## Data memo: density of states near the Fermi level and Fermi velocity of crystals of space group R-3m

The table lists the density of states near the Fermi level and Fermi velocity of 11 crystals of space group R-3m, calculated with PW91 in FLEUR. The crystal structures were relaxed beforehand with a different method, PBE. The column for mean atomic mass follows directly from each formula and involves no calculation of the crystal.

| crystal | DOS within 0.2 eV of the Fermi level (states/eV per atom) | mean Fermi velocity (×10⁵ m/s) | mean atomic mass (u) |
|---|---|---|---|
| ZnCoO2 | 0.722 | 1.221 | 39.1 |
| LiTiS2 | 0.603 | 3.144 | 29.7 |
| GaAuTe2 | 0.523 | 8.290 | 130.5 |
| HgPSe2 | 0.500 | 6.685 | 97.4 |
| ZrWN2 | 0.475 | 5.940 | 75.8 |
| GaInTe2 | 0.453 | 8.465 | 109.9 |
| In | 0.421 | 14.526 | 114.8 |
| LiGaTe2 | 0.390 | 4.387 | 83.0 |
| InAg2 | 0.331 | 11.025 | 110.2 |
| AgAu | 0.291 | 13.162 | 152.4 |
| AlInTe2 | 0.179 | 6.869 | 99.3 |

Most crystals with a higher mean atomic mass also show a higher Fermi velocity. Compare GaAuTe2 and InAg2. The mean atomic mass is 130.5 u for GaAuTe2 and 110.2 u for InAg2, and the Fermi velocity is 8.290 ×10⁵ m/s for GaAuTe2 and 11.025 ×10⁵ m/s for InAg2. The crystal with the higher mean atomic mass thus has the lower Fermi velocity, against the tendency. The Fermi velocity is highest for In, at 14.526 ×10⁵ m/s, and lowest for ZnCoO2, at 1.221 ×10⁵ m/s.